Table of computed Debye temperature and bulk modulus for crystals that contain lithium

The table below lists the Debye temperature and bulk modulus of 11 crystals that contain lithium. All values were calculated with MACE-MPA-0 in MACE.

| crystal | structure | elastic Debye temperature (K) | bulk modulus (GPa) |
|---|---|---|---|
| LiScO2 | P-6m2 | 561.70 | 109.6 |
| Li4AlGa3O8 | C2 | 527.87 | 86.8 |
| CsLi6BiO6 | R-3m | 489.58 | 85.8 |
| LiGaO2 | P4_12_12 | 487.04 | 85.1 |
| LiGa4Fe6 | R-3m | 374.07 | 112.3 |
| LiNi3Cu3Ge | Amm2 | 341.17 | 126.2 |
| LiZnAs | half-Heusler | 337.94 | 60.3 |
| LiMgGa2 | P2/m | 279.58 | 38.6 |
| Li2CoSnS4 | I-42m | 275.83 | 37.8 |
| NaLi2Ga3Se3S3 | P31m | 274.96 | 46.3 |
| LiHg | CsCl type | 173.54 | 29.1 |

The highest bulk modulus in the table belongs to LiNi3Cu3Ge, with 126.2 GPa. The lowest bulk modulus is that of LiHg, with 29.1 GPa. In general, the bulk modulus tends to be higher where the Debye temperature is higher. Li4AlGa3O8 and LiNi3Cu3Ge do not follow the tendency. The Debye temperature is 527.87 K for Li4AlGa3O8 and 341.17 K for LiNi3Cu3Ge, so higher for Li4AlGa3O8, while the bulk modulus of Li4AlGa3O8 (86.8 GPa) is lower than that of LiNi3Cu3Ge (126.2 GPa). In the comparison of CsLi6BiO6 with LiGa4Fe6, the expected relation is again not observed: CsLi6BiO6 shows the higher Debye temperature (489.58 K versus 374.07 K), and yet its bulk modulus of 85.8 GPa is lower than the value of 112.3 GPa for LiGa4Fe6.